# The volume per atom and band gap of crystals that contain oxygen

This table covers 12 crystals that contain oxygen. Their volume per atom and band gap were obtained from calculations with PBEsol in the unnamed code. PBEsol typically underestimates band gaps relative to measurement.

\begin{tabular}{lrrr}
\hline
crystal & structure & volume per atom (Å³) & band gap (eV) \\
\hline
LuAl2BO6 & R32 & 9.344 & 3.15 \\
Ga2O3 & Pbcn & 9.445 & 2.44 \\
BaZrAl2O6 & P4/mmm & 10.383 & 1.72 \\
Zr2NbVO8 & I-4 & 10.691 & 0.00 \\
LiV2O5 & Pmmn & 11.475 & 0.00 \\
LuYSi2O7 & C2 & 12.713 & 4.73 \\
EuHfAgWO6 & F-43m & 12.750 & 0.00 \\
Ba4Ti2PtO10 & Cmce & 14.615 & 2.05 \\
ScBiSeO2 & Cmcm & 16.625 & 0.93 \\
KClO3 & P2\_1/m & 17.393 & 5.39 \\
Ge3Se4O2 & P1 & 22.508 & 1.29 \\
ScSbO4 & I-4 & 26.449 & 3.67 \\
\hline
\end{tabular}

The band gap does not follow the volume per atom in any evident manner here. A close match in volume per atom between LuYSi2O7 (12.713 Å³) and EuHfAgWO6 (12.750 Å³) does not extend to the band gap, which is 4.73 eV and 0.00 eV respectively. Of all entries, the largest volume per atom belongs to ScSbO4 (26.449 Å³) and the smallest volume per atom to LuAl2BO6 (9.344 Å³).